### Formation energy and band gap for a set of crystals that contain indium

Calculated formation energy and band gap are given for 8 crystals that contain indium. The calculations used r2SCAN and were run in GPAW. Unlike the other columns, the mean atomic mass is obtained from the formula and not computed.

| crystal | structure | mean atomic mass (u) | formation energy (eV/atom) | band gap (eV) |
|---|---|---|---|---|
| In2CdGeBi4 | I-42m | 156.3 | 0.023 | 0.00 |
| In4Ag5Sn | Cm | 111.7 | 0.021 | 0.00 |
| InSe | NiAs type | 96.9 | −0.510 | 0.00 |
| Ga5In3As8 | Cm | 80.8 | −0.418 | 0.44 |
| TaInAg2O5 | P4mm | 65.7 | −1.473 | 0.15 |
| KIn2PC | P4mm | 62.3 | 0.333 | 0.00 |
| YScInN3 | I4mm | 48.5 | −1.308 | 1.08 |
| AlInO3 | Imma | 38.0 | −2.465 | 2.48 |

Crystals with a higher formation energy tend to have a smaller band gap, though not in every case. The tendency does not hold for Ga5In3As8 compared with InSe. With a higher formation energy (−0.418 eV/atom, against −0.510 eV/atom for InSe), Ga5In3As8 has a larger band gap, 0.44 eV against 0.00 eV.